On the elastic constant C13 and longitudinal speed of sound of crystals that contain aluminium

For 9 crystals that contain aluminium, the elastic constant C13 and longitudinal speed of sound were calculated with PBEsol using VASP, and the results are given in the following table. The calculations said nothing about whether all of these crystals could be made. Several of them had only been proposed on paper.

```
crystal              C13 (GPa)  longitudinal speed of sound (km/s)
Nb2Al3Ni (P6_3/mmc)        106                                7.19
Zn2AlCuS4 (I-42m)           70                                5.81
LuAlGa2O6 (R3)             107                                6.62
AlIn2AsN2 (I-4m2)           97                                5.01
Y3Mg2Al (P-3m1)             16                                4.95
TaAl3Ru2 (P4mm)            142                                6.16
Al3CoNiPt (P4mm)           172                                5.76
AlIn2As2N (I-4m2)           64                                4.80
AlGaIn4As6 (P3m1)           32                                4.30
```

- Crystals with a higher longitudinal speed of sound tended to have a higher elastic constant C13 as well.
- This tendency did not hold for Nb2Al3Ni and Al3CoNiPt. Although Nb2Al3Ni had the higher longitudinal speed of sound (7.19 km/s against 5.76 km/s), its elastic constant C13 of 106 GPa was lower than the 172 GPa of Al3CoNiPt.
- The longitudinal speed of sound ranged from 4.30 km/s for AlGaIn4As6 to 7.19 km/s for Nb2Al3Ni.
- For the 3 crystals in the table that contain indium, the longitudinal speed of sound averaged 4.70 km/s. The remaining crystals averaged 6.08 km/s.